## Computed change in volume per atom, substitution energy and distance to the site's neighbours across lithium-doped crystals

Collected below are 9 lithium-doped crystals and their change in volume per atom, substitution energy and distance to the site's neighbours, each value the result of a PET-OMat-S calculation in UPET 0.3.1.

| crystal | crystal structure | defect | change in volume (%) | substitution energy (eV) | mean distance to neighbours (Å) |
|---|---|---|---|---|---|
| Ca2ZnGe3H2 | Pm | Li-doped, cell of 32 atoms | -0.058 | 1.358 | 2.44 |
| Sn | diamond | Li-doped, cell of 32 atoms | -1.575 | 0.576 | 2.66 |
| MgScB4 | Pmmm | Li-doped, cell of 24 atoms | -0.825 | 0.426 | 2.50 |
| ZrCuSi2 | P4/nmm | Li-doped, cell of 32 atoms | 0.195 | 0.099 | 2.53 |
| AuSn | NiAs type | Li-doped, cell of 32 atoms | -0.513 | -0.209 | 2.85 |
| MgZn4Se4S | R3m | Li-doped, cell of 30 atoms | 0.832 | -0.367 | 2.53 |
| ZnCd3Se4 | P-43m | Li-doped, cell of 32 atoms | 0.250 | -0.411 | 2.56 |
| CdTe | zinc blende | Li-doped, cell of 32 atoms | -1.083 | -0.530 | 2.76 |
| Si2GeC | Pmm2 | Li-doped, cell of 32 atoms | -3.932 | -1.152 | 2.36 |

Looking at change in volume per atom alone, Li-doped MgZn4Se4S leads with 0.832 %, and Li-doped Si2GeC trails with -3.932 %. No clear pattern links change in volume per atom and substitution energy among these crystals. The 3 crystals that contain zinc have a mean change in volume per atom of 0.341 %, the others one of -1.289 %.

All defects here are neutral, and their energies refer to atoms exchanged with the pure elements.